The table lists the band gap and ionisation energy of 12 films with (11-20) faces, calculated with PBEsol in the unnamed plane-wave code.

```
crystal          crystal structure                    film  band gap (eV)  ionisation energy (eV)
ZrSiC2(11-20)                 P3m1                   6.6 Å          0.229                    3.92
ZnTe(11-20)                 P6_422                   9.2 Å          0.491                    4.66
SnC(11-20)                wurtzite         5.3 Å, H-capped          2.921                    5.00
GaInSbAs(11-20)               P3m1                   4.3 Å          1.487                    5.22
Ga3As2P(11-20)                P3m1                   9.9 Å          0.724                    5.04
MgTe(11-20)              NiAs type                   8.4 Å          1.559                    5.78
GaIn2As3(11-20)               P3m1                   6.3 Å          0.335                    4.97
ZnInAsSe(11-20)                R3m                   4.2 Å          1.849                    5.39
In5As3P2(11-20)                R3m                   4.2 Å          1.591                    5.22
RbSbF6(11-20)                  R-3                  15.5 Å          5.089                    9.69
Zn3Hg2S5(11-20)                  –   8 Å, S at the surface          1.502                    5.89
ZnAlPS(11-20)                    –  13 Å, P at the surface          1.688                    5.84
```

Of all entries, RbSbF6(11-20) reaches the largest band gap with 5.089 eV, while ZrSiC2(11-20) stays at 0.229 eV, the smallest value listed. Crystals with a higher ionisation energy mostly have a larger band gap as well. Zn3Hg2S5(11-20) and SnC(11-20) break the pattern. Zn3Hg2S5(11-20) has the higher ionisation energy, 5.89 eV to 5.00 eV, but its band gap is smaller, 1.502 eV to 2.921 eV. With an ionisation energy of 5.00 eV for SnC(11-20) and 5.04 eV for Ga3As2P(11-20), the two are close in ionisation energy, yet their band gaps differ clearly: 2.921 eV against 0.724 eV.